# Table of effective electron mass and band gap for crystals that contain antimony

I ran r2SCAN+rVV10 calculations in VASP for 17 crystals that contain antimony, and the table collects their effective electron mass and band gap. I used structures that had already been relaxed with rev-vdW-DF2. The mean atomic mass column comes from the chemical formula alone.

| crystal | structure | electron mass (mₑ) | band gap (eV) | mean atomic mass (u) |
|---|---|---|---|---|
| Sn2BiSb3Te8 | Pm | 0.13 | 0.298 | 130.9 |
| GeBiSbTe4 | Cm | 0.25 | 0.321 | 130.5 |
| Ge2Sb2Se2S3 | P3m1 | 0.19 | 0.344 | 71.4 |
| SnBiSbTe4 | P2_1/m | 0.13 | 0.386 | 137.1 |
| SnBiSbTe4 | R3m | 0.15 | 0.396 | 137.1 |
| Ge2Sb2Te4S | R3m | 0.23 | 0.426 | 103.5 |
| GeBi3SbSe7 | P3m1 | 0.16 | 0.434 | 114.5 |
| Ge2Sb2S5 | P-3m1 | 0.23 | 0.489 | 61.0 |
| Ge2Bi3SbTe8 | Pm | 0.11 | 0.554 | 136.8 |
| GeBi2Sb2S7 | P-3m1 | 0.24 | 0.595 | 79.9 |
| GeBi3SbS7 | P3m1 | 0.25 | 0.732 | 87.1 |
| Ge2SbSe2I3 | Cmcm | 0.30 | 0.732 | 100.7 |
| TaPb2SbO6 | Pmm2 | 0.51 | 0.748 | 81.3 |
| B2SbN3 | P6_3/mcm | 0.28 | 0.793 | 30.9 |
| NbSn2SbO6 | Amm2 | 0.38 | 1.351 | 54.8 |
| TaSn2SbO6 | Amm2 | 0.39 | 1.365 | 63.6 |
| BSbN2 | P-3m1 | 0.53 | 1.721 | 40.1 |

As a rule, the larger the band gap, the larger the effective electron mass, although the trend is not strict. One case against the trend: for Ge2Bi3SbTe8 the band gap is 0.554 eV and the effective electron mass is 0.11 mₑ, for GeBiSbTe4 the band gap is 0.321 eV and the effective electron mass is 0.25 mₑ. The larger band gap here comes with the smaller effective electron mass. Of the entries, 3 contain oxygen. Their mean effective electron mass is 0.43 mₑ, while the other crystals come to 0.23 mₑ. Effective electron mass ranges from 0.11 mₑ for Ge2Bi3SbTe8 up to 0.53 mₑ for BSbN2.